All of the numbers in the following table come from calculations with PBEsol, run in VASP. They give the longitudinal speed of sound and shear modulus of 14 crystals that contain titanium.

| crystal | longitudinal speed of sound (km/s) | shear modulus (GPa) |
|---|---|---|
| TiNbAl6 (C2/m) | 8.01 | 101 |
| MgZrTiO5 (Cmc2_1) | 7.73 | 65 |
| YTi3N4 (Pm-3m) | 9.16 | 170 |
| Ti2Al2RhIrRu2 (I4mm) | 6.27 | 114 |
| TiGeO3 (cubic perovskite) | 7.98 | 89 |
| LuTiH4 (P4/mmm) | 5.17 | 60 |
| Ti2IrSi2 (P4/mbm) | 6.75 | 125 |
| TiNbAl2Ru4 (P4/mmm) | 6.60 | 111 |
| ZrTi3H8 (I4/mmm) | 6.35 | 26 |
| Ti8CN3 (Cmmm) | 8.85 | 130 |
| YTiN2 (P4/mmm) | 8.53 | 155 |
| ScTiN2 (P4/mmm) | 10.14 | 191 |
| BaTi2SnO6 (Amm2) | 4.99 | 49 |
| TiAl3N4 (Pm-3m) | 11.03 | 205 |

As a rule of thumb for this table, a higher longitudinal speed of sound mostly comes with a higher shear modulus, even if not every pair of crystals follows it. The comparison of MgZrTiO5 with Ti2Al2RhIrRu2 goes against the trend. Although MgZrTiO5 has the higher longitudinal speed of sound of the two, 7.73 km/s rather than 6.27 km/s, its shear modulus is lower: 65 GPa against 114 GPa. The tendency also fails for TiNbAl6 compared with Ti2IrSi2. Here TiNbAl6 is the crystal with the higher longitudinal speed of sound (8.01 km/s versus 6.75 km/s), and still its shear modulus is lower, since it comes to 101 GPa, whereas Ti2IrSi2 has 125 GPa. Of all the crystals listed, TiAl3N4 has the highest shear modulus (205 GPa) and ZrTi3H8 the lowest (26 GPa). If we separate the crystals that contain nitrogen from the others, we find a mean shear modulus of 170 GPa for these 5 and 82 GPa for the remaining ones.